The table below lists the band gaps of 10 crystals that contain sulfur, calculated with PBE in SIESTA 5.4.2. Structural relaxation was carried out separately, with r2SCAN+D3(BJ), prior to these calculations. The mean atomic mass follows from the formula alone and is not computed.

```
crystal,mean atomic mass (u),band gap (eV)
NbW3Se4S4 (Pm),90.7,0.00
TiSnS4 (P3m1),49.1,0.48
NbReMoS6 (Cm),63.0,0.49
W3MoTe2Se3S3 (Pm),103.0,0.53
W3MoTe2S6 (Pm),91.3,0.64
W3MoTe2Se5S (Pm),110.8,0.71
W3MoTe2SeS5 (Pm),95.2,0.71
InS (P6_3/mmc),73.4,0.92
ZrSnS4 (P3m1),56.4,1.01
HfSnS4 (P3m1),70.9,1.16
```

Of all entries, HfSnS4 has the largest band gap (1.16 eV) and NbW3Se4S4 the smallest (0.00 eV). Knowing the band gap of a crystal in this table says little about its mean atomic mass. The series TiSnS4 0.48 eV, ZrSnS4 1.01 eV, HfSnS4 1.16 eV varies only one element down a group of the periodic table. The band gap rises at every step. The mean band gap is 0.88 eV over the 3 crystals that contain tin and 0.57 eV over the rest. These results say nothing about whether each crystal can be made, and some of the crystals are known only from calculations.